Runs with PET-OMat-S+D3(BJ) in UPET give the density and volume per atom of 17 crystals of three elements shown below. The mean atomic mass is not a calculated result. It follows from the formula.

```
crystal,density (g/cm³),mean atomic mass (u),volume per atom (Å³)
CsSnBr3 (cubic perovskite),4.1,98,39.469
In4Se3S (P-6m2),5.3,91,28.508
Al3InAs4 (Amm2),4.3,62,24.093
Ga3AlAs4 (Pmm2),4.9,67,22.906
Zn4SeS3 (R3m),4.5,55,20.234
LiSbS2 (R-3m),4.1,48,19.462
Sr2H3I (P-3m1),4.4,51,19.131
TaCuS3 (Pnma),6.0,68,18.932
TiPb9O11 (P4),9.0,99,18.415
Hg2MoO4 (P2_1/c),7.3,80,18.191
ZnSn3O4 (I4mm),5.9,61,17.093
AsOF (Cc),3.6,37,16.794
ZrHfO4 (P2_1/m),8.3,56,11.164
CoRh2O4 (spinel),7.0,47,11.104
GaAlN2 (I-42d),4.7,31,10.956
Mg2TiO4 (spinel),3.6,23,10.581
Li4TiO4 (Cmcm),2.7,16,9.720
```

The largest volume per atom belongs to CsSnBr3 (39.469 Å³), the smallest to Li4TiO4 (9.720 Å³). Sorting by volume per atom roughly sorts by mean atomic mass too: the larger the volume per atom, the higher the mean atomic mass, on the whole. Compare Al3InAs4 with TiPb9O11: the volume per atom of Al3InAs4 is larger at 24.093 Å³ (against 18.415 Å³), but its mean atomic mass of 62 u is lower than the 99 u of TiPb9O11. Another case: Zn4SeS3 shows a larger volume per atom than Hg2MoO4 does (20.234 Å³ and 18.191 Å³), and still its mean atomic mass, at 55 u, is lower than the 80 u of Hg2MoO4. Of the crystals listed, 8 contain oxygen. Their mean volume per atom is 14.133 Å³, that of the others 22.632 Å³.